The following values are calculated, not measured: surface energy, electron affinity and ionisation energy for 12 films that contain silicon, obtained with PBE in GPAW 26.7.0.

| crystal | crystal structure | film | surface energy (J/m²) | electron affinity (eV) | ionisation energy (eV) |
|---|---|---|---|---|---|
| SiO2(100) | C222_1 | 4.4 Å | 0.51 | 2.97 | 8.335 |
| SnSiO4(110) | I4_1/amd | 11.6 Å | 0.94 | 6.13 | 7.899 |
| ZnSiN2(100) | Pna2_1 | 10.6 Å | 1.83 | 3.55 | 5.514 |
| TiSiC2(10-10) | P6_3mc | 8.4 Å | 1.86 | 4.28 | 4.920 |
| SiSnC2(11-20) | P3m1 | 8.4 Å | 1.59 | 4.52 | 4.822 |
| Si3GeC2(100) | C2 | 10.2 Å | 0.83 | 4.60 | 4.812 |
| CoIrSiGe(100) | P2_1 | 4.6 Å | 1.43 | 4.71 | 4.755 |
| SiGe2C3(010) | Cm | 6.4 Å | 0.99 | 4.41 | 4.691 |
| CoMoSi(100) | Pnma | 6.0 Å | 3.04 | 4.61 | 4.645 |
| ScNbSi2(100) | Pmn2_1 | 3.7 Å | 1.76 | 4.07 | 4.091 |
| ZrSiC2(11-20) | P6_3mc | 8.3 Å | 1.07 | 2.73 | 3.694 |
| SrCaSi(001) | Pnma | 9.1 Å | 0.61 | 2.24 | 2.499 |

I see no clear relation between the surface energy and the electron affinity in this table. At the upper end of the surface energy values is CoMoSi(100) with 3.04 J/m². At the lower end is SiO2(100) with 0.51 J/m².